**Maximum zone-centre phonon frequency without LO shift, volume per atom and minimum optical phonon frequency calculated for crystals of space group P2/m**

The maximum zone-centre phonon frequency without LO shift, volume per atom and minimum optical phonon frequency shown here were obtained from LDA calculations in the unnamed plane-wave code for 9 crystals of space group P2/m.

| crystal | max. phonon at Γ, no LO shift (cm⁻¹) | volume per atom (Å³) | min. optical phonon at Γ (cm⁻¹) |
|---|---|---|---|
| NbPtSe2S2 | 318.03 | 19.91 | -152 |
| GePb3 | 162.17 | 26.94 | 22 |
| LiAg2 | 379.79 | 15.00 | 53 |
| CoNi2RuSi8 | 420.64 | 13.00 | 81 |
| Al5Ag | 316.25 | 15.85 | 82 |
| CoPdTe4 | 251.49 | 22.26 | 89 |
| FeRuTe4 | 279.65 | 21.04 | 109 |
| FeRuSe4 | 316.84 | 16.60 | 138 |
| FeRuS4 | 492.31 | 13.77 | 186 |

Of all the crystals in the table, GePb3 had the largest volume per atom (26.94 Å³), and CoNi2RuSi8 had the smallest volume per atom (13.00 Å³). Crystals with a larger volume per atom tended to have a lower maximum zone-centre phonon frequency without LO shift. NbPtSe2S2 and Al5Ag went against this. With 19.91 Å³, NbPtSe2S2 had a larger volume per atom than Al5Ag, which had 15.85 Å³. Even so, the maximum zone-centre phonon frequency without LO shift of NbPtSe2S2, 318.03 cm⁻¹, was higher than that of Al5Ag, 316.25 cm⁻¹. The volume per atom increased steadily along the series FeRuS4 13.77 Å³, FeRuSe4 16.60 Å³, FeRuTe4 21.04 Å³, in which one element moved down its group. Some frequencies in the phonon table were listed as negative. These were imaginary frequencies, and they showed that the structure was not stable in the form we calculated.